6 films with (110) faces with their ionisation energy and minimum direct gap, calculated with HSEsol in the unnamed code. Structures were relaxed beforehand with r2SCAN.

\begin{tabular}{lrrrr}
\hline
crystal & crystal structure & film & ionisation energy (eV) & minimum direct gap (eV) \\
\hline
LaNiBi(110) & half-Heusler & 7.0 Å & 3.638 & 0.2 \\
CdGeAs2(110) & I-42d & 4.2 Å & 5.765 & 1.5 \\
InAgSe2(110) & I-42d & 8.8 Å & 6.297 & 1.9 \\
ThCl4(110) & I4\_1/amd & 14.9 Å & 9.137 & 5.3 \\
ThSiO4(110) & I4\_1/amd & 12.6 Å & 8.127 & 5.8 \\
K2SiF6(110) & Fm-3m & 11.4 Å & 9.947 & 9.0 \\
\hline
\end{tabular}

Minimum direct gap ranges from 0.2 eV for LaNiBi(110) to 9.0 eV for K2SiF6(110). Minimum direct gap and ionisation energy tend to rise together in this table. An exception is ThSiO4(110): its minimum direct gap is larger than that of ThCl4(110) (5.8 eV against 5.3 eV), yet its ionisation energy is lower (8.127 eV against 9.137 eV).